For 7 films that contain oxygen, we calculated the band gap and mean nearest-neighbour distance with LDA, using CP2K. The results are collected in the table.

<table>
<tr><th>crystal</th><th>crystal structure</th><th>film</th><th>band gap (eV)</th><th>mean nearest-neighbour distance (Å)</th></tr>
<tr><td>Al2O3(100)</td><td>C2/m</td><td>11.6 Å</td><td>4.60</td><td>1.77</td></tr>
<tr><td>Al5GaO9(0001)</td><td>–</td><td>13 Å, Ga at the surface</td><td>4.10</td><td>1.83</td></tr>
<tr><td>MgZnGe3O8(100)</td><td>–</td><td>10 Å, Zn at the surface</td><td>3.20</td><td>1.87</td></tr>
<tr><td>TiSiO4(100)</td><td>Cmmm</td><td>6.3 Å</td><td>3.20</td><td>1.74</td></tr>
<tr><td>TiO2(001)</td><td>Pbcn</td><td>12.2 Å</td><td>2.41</td><td>1.83</td></tr>
<tr><td>MgZnCdO3(001)</td><td>–</td><td>9 Å, Cd at the surface</td><td>0.15</td><td>2.09</td></tr>
<tr><td>Cu3SO2(101)</td><td>–</td><td>8 Å, S at the surface</td><td>0.00</td><td>1.93</td></tr>
</table>

Of all crystals in the table, Al2O3(100) has the largest band gap (4.60 eV), and Cu3SO2(101) has the smallest band gap (0.00 eV). Crystals with a larger band gap tend to have a smaller mean nearest-neighbour distance. Not every pair fits. Take Al5GaO9(0001) (band gap 4.10 eV, mean nearest-neighbour distance 1.83 Å) and TiSiO4(100) (band gap 3.20 eV, mean nearest-neighbour distance 1.74 Å): Al5GaO9(0001) has the larger band gap, yet its mean nearest-neighbour distance is larger.